Crystals that contain germanium: bulk modulus and Young's modulus

The table below lists the bulk modulus and Young's modulus of 20 crystals that contain germanium, calculated with PET-OMat-S in UPET 0.3.1.

```
crystal,structure,bulk modulus (GPa),Young's modulus (GPa)
NiRu3Si3Ge,Pm,192.23,240
Pd3W3Si2Ge,P-6,206.09,220
Co3PtSi3Ge,Pm,174.79,203
Zr3HfSi6Ge2,C2,118.71,197
Ti2Fe4GeC,R-3m,215.31,179
Ni3Pt3Si2Ge,P-6,191.45,149
Ni2SiGe,Pmc2_1,147.77,149
Si5Ge,Imm2,82.73,141
TiNbSiGe,Pmmm,138.06,140
Si4Ge,C2/m,81.14,139
TiVNiGe,Pmn2_1,146.02,126
Pd2SiGe,P2_1/c,129.68,121
PdIrGe,Pm,180.02,119
Ba2Zr2Ge3O12,R-3,106.06,114
Si4Ge7Sn,Cm,61.73,108
Hf2TaNbGe4,Pmmm,131.15,108
Ni2PdSi4Ge,Pm,127.31,98
Mo3GeSnC3,P3m1,116.39,77
Si3Ge8SnPb2,Cm,49.95,77
Ge2Sn3C,P3m1,53.04,72
```

As a rule, where the Young's modulus was higher, the bulk modulus was higher too. Against the tendency, Zr3HfSi6Ge2 shows a higher Young's modulus than PdIrGe (197 GPa vs. 119 GPa), while its bulk modulus is lower (118.71 GPa vs. 180.02 GPa). Ti2Fe4GeC came out with the highest bulk modulus, 215.31 GPa. At the other end, Si3Ge8SnPb2 gave 49.95 GPa. A mean bulk modulus of 70.28 GPa was found for the 4 crystals that contain tin, compared with 148.03 GPa for the remainder.

It was not determined here whether each crystal could actually be produced. Some existed only as calculated structures.